Calculated mean nearest-neighbour distance, elastic constant C33, bulk modulus and elastic constant C11 for crystals that contain germanium

Here is a table of 15 crystals that contain germanium with their mean nearest-neighbour distance, elastic constant C33, bulk modulus and elastic constant C11, all calculated with MACE-MPA-0 in MACE.

\begin{tabular}{lrrrrr}
\hline
crystal & structure & mean nearest-neighbour distance (Å) & C33 (GPa) & bulk modulus (GPa) & C11 (GPa) \\
\hline
CdGeP2 & I-42d & 2.4196 & 70.00 & 66.5 & 99.51 \\
Ge5Pb2C & P3m1 & 2.4341 & 98.46 & 53.4 & 75.78 \\
Mn3Fe3GeSn & P-6m2 & 2.5444 & 168.87 & 88.7 & 168.38 \\
GeSn6C5 & P31m & 2.2440 & 178.47 & 109.4 & 173.52 \\
TaNi6SiGe & P-6 & 2.4100 & 223.79 & 184.9 & 282.61 \\
Co3Pd3Si2Ge & P-6 & 2.3764 & 241.80 & 175.5 & 253.31 \\
Si7GeSnC7 & P3m1 & 1.9470 & 263.28 & 160.5 & 305.64 \\
ZnCuGe2O6 & R3 & 1.9236 & 267.31 & 182.9 & 323.73 \\
Ti2GePbO6 & P4/mmm & 2.1173 & 269.78 & 166.1 & 274.45 \\
AlCo4Ge3 & R3 & 2.3714 & 281.21 & 171.7 & 313.17 \\
Pt4SiGe3 & I4mm & 2.4854 & 321.71 & 159.1 & 225.98 \\
CdCo6Ge6 & P6/mmm & 2.4493 & 351.65 & 158.3 & 249.97 \\
WMoSi2Ge2 & P4/mmm & 2.6391 & 396.92 & 201.9 & 409.00 \\
NbCo6Si3Ge3 & P6mm & 2.3709 & 414.59 & 187.8 & 293.79 \\
Si4GeC5 & P3m1 & 1.9090 & 504.04 & 205.9 & 432.39 \\
\hline
\end{tabular}

At the top end of the bulk modulus column sits Si4GeC5 with 205.9 GPa. At the bottom end sits Ge5Pb2C with 53.4 GPa. Crystals with a higher elastic constant C11 tend to have a higher bulk modulus as well, though this is a tendency rather than a strict rule. The trend does not hold everywhere. Si7GeSnC7 has a higher elastic constant C11 than Co3Pd3Si2Ge (305.64 GPa vs. 253.31 GPa), and still its bulk modulus (160.5 GPa) is lower than that of Co3Pd3Si2Ge (175.5 GPa). The mean bulk modulus is 182.2 GPa for the 7 crystals that contain silicon and 124.6 GPa for all the others.